## Elastic constant C13 and transverse speed of sound of crystals that contain tellurium

The table below holds 14 crystals that contain tellurium. Its columns give the elastic constant C13 and transverse speed of sound. The values come from calculations with PET-OMat-S in UPET. Unlike the other columns, the mean atomic mass is not computed. It is taken from the formula.

| crystal | mean atomic mass (u) | C13 (GPa) | transverse speed of sound (km/s) |
|---|---|---|---|
| ZnAlSbTe (R3m) | 85.43 | 23.29 | 2.321 |
| SrCaTe2 (P4/mmm) | 95.72 | 13.83 | 2.195 |
| In2GeTe (I-42d) | 107.47 | 25.93 | 1.887 |
| Sn4Te3S5 (R3m) | 84.83 | 19.31 | 1.806 |
| B2Te5 (I4/m) | 94.23 | 12.30 | 1.761 |
| Sn2TeSe (R-3m) | 111.00 | 38.14 | 1.736 |
| NaInTe2 (R-3m) | 98.25 | 15.75 | 1.693 |
| Pb3TeSeS (P3m1) | 143.37 | 33.85 | 1.660 |
| GePbTeS (R3m) | 109.87 | 20.20 | 1.584 |
| ZnHgTeSe (P3m1) | 118.14 | 26.51 | 1.551 |
| Cd2HgTe2S (P3m1) | 118.78 | 24.97 | 1.533 |
| Hg5Te4Se (R3m) | 159.23 | 19.93 | 1.377 |
| Hg2TeS (P-4m2) | 140.21 | 35.38 | 1.341 |
| Hg3TeS2 (P3m1) | 132.25 | 28.39 | 1.305 |

The highest transverse speed of sound in the table is that of ZnAlSbTe. The lowest is that of Hg3TeS2. Crystals with a higher mean atomic mass mostly have a lower transverse speed of sound. This is a tendency, not a strict rule. One exception is Pb3TeSeS against Cd2HgTe2S. Pb3TeSeS has the higher mean atomic mass (143.37 u against 118.78 u). Yet its transverse speed of sound is higher: 1.660 km/s against 1.533 km/s. Among the crystals that contain mercury, 5 in all, the mean transverse speed of sound is 1.421 km/s. Among the remaining ones it is 1.849 km/s.